**Computed maximum gap near the Fermi level and maximum atomic spin moment across point defects in crystals that contain tellurium**

The table covers 9 point defects in crystals that contain tellurium. Each row gives maximum gap near the Fermi level and maximum atomic spin moment as calculated with HSE06, using VASP. These values use structures that I first relax with rev-vdW-DF2.

```
crystal    crystal structure                                                                defect  max. gap near the Fermi level (eV)  max. spin moment of an atom (μB)
WMoTe3Se                P3m1                                     Li interstitial, cell of 25 atoms                                 0.7                               0.5
WMoTe2Se2               P3m1                     Mo-on-Te antisite (next to 3 W), cell of 24 atoms                                 0.4                               1.7
Mo2TeSe3                P3m1                     Mo-on-Se antisite (site 1 of 3), cell of 24 atoms                                 0.7                               2.0
WMoTe3S                 P3m1  Br-doped, +2.4% biaxial strain in the (0001) plane, cell of 24 atoms                                 0.3                               1.0
WMoTe4                 P-6m2                                            Al-doped, cell of 24 atoms                                 0.3                               0.3
MoTe2                    R3m                                                              8.33% Fe                                 0.4                               2.8
MoTeSe                 P-6m2                    Se-on-Mo antisite (next to 6 Se), cell of 24 atoms                                 0.5                               0.0
Sc2Ge2Te5              P-3m1                                      H interstitial, cell of 37 atoms                                 0.9                               0.3
GeBi4Te7               P-3m1                                     Ge interstitial, cell of 37 atoms                                 0.6                               0.0
```

The mean maximum gap near the Fermi level is 0.4 eV among the crystals that contain tungsten (there are 4) and 0.6 eV among the others. Here the maximum gap near the Fermi level and the maximum atomic spin moment seem unrelated, at least in any way the table makes clear.